For 7 crystals that contain fluorine, the minimum direct gap and effective electron mass were calculated with AM05 in SIESTA, and the results are collected in the following table. All calculations were performed on structures that had been relaxed with PBEsol beforehand. Unlike the other quantities, the mean atomic mass follows from the formula and is not a calculated result.

\begin{tabular}{lrrrr}
\hline
crystal & structure & minimum direct gap (eV) & mean atomic mass (u) & electron mass (mₑ) \\
\hline
CsKAs2F12 & P-1 & 5.2 & 34.4 & 0.9 \\
RbKAs2F12 & P-1 & 5.1 & 31.4 & 0.9 \\
KTlAs2F12 & P-1 & 5.0 & 38.8 & 0.9 \\
AgSbF4 & Pmn2\_1 & 2.4 & 50.9 & 0.6 \\
AgAsF4 & Pmn2\_1 & 2.3 & 43.1 & 0.8 \\
AgBiF4 & Pmn2\_1 & 2.2 & 65.5 & 0.6 \\
LiAgF2 & Cm & 1.2 & 38.2 & 0.8 \\
\hline
\end{tabular}

The largest minimum direct gap in the table is found for CsKAs2F12 (5.2 eV), and the smallest minimum direct gap for LiAgF2 (1.2 eV). In general, a larger effective electron mass is accompanied by a larger minimum direct gap, although the relation is not strict. The tendency does not hold for LiAgF2 and AgSbF4. Here LiAgF2 has the larger effective electron mass (0.8 mₑ, against 0.6 mₑ for AgSbF4), but its minimum direct gap, 1.2 eV, is smaller than the 2.4 eV found for AgSbF4.